Calculated formation energy and Fermi velocity of crystals of space group I4/mmm

The following 9 crystals of space group I4/mmm were calculated with r2SCAN in the unnamed plane-wave code, and the table gives their formation energy and Fermi velocity.

```
crystal  formation energy (eV/atom)  mean Fermi velocity (×10⁵ m/s)
Mn2Al                          0.00                             2.3
Pd3Mo                         -0.04                             4.0
Ti2Pd                         -0.47                             4.4
TiGa2                         -0.22                             4.9
InNi2Cu                       -0.06                             6.8
Au2Pd                         -0.09                             8.8
ZnPb3                          0.16                             9.8
InCuPd2                       -0.45                            10.7
GaCu2                         -0.07                            11.2
```

- The formation energy ranges from -0.47 eV/atom for Ti2Pd to 0.16 eV/atom for ZnPb3.
- No clear dependence of the formation energy on the Fermi velocity can be read from the table.
- Splitting the table by whether the crystals contain palladium gives mean formation energies of -0.26 eV/atom for those 4 crystals and -0.04 eV/atom for the others.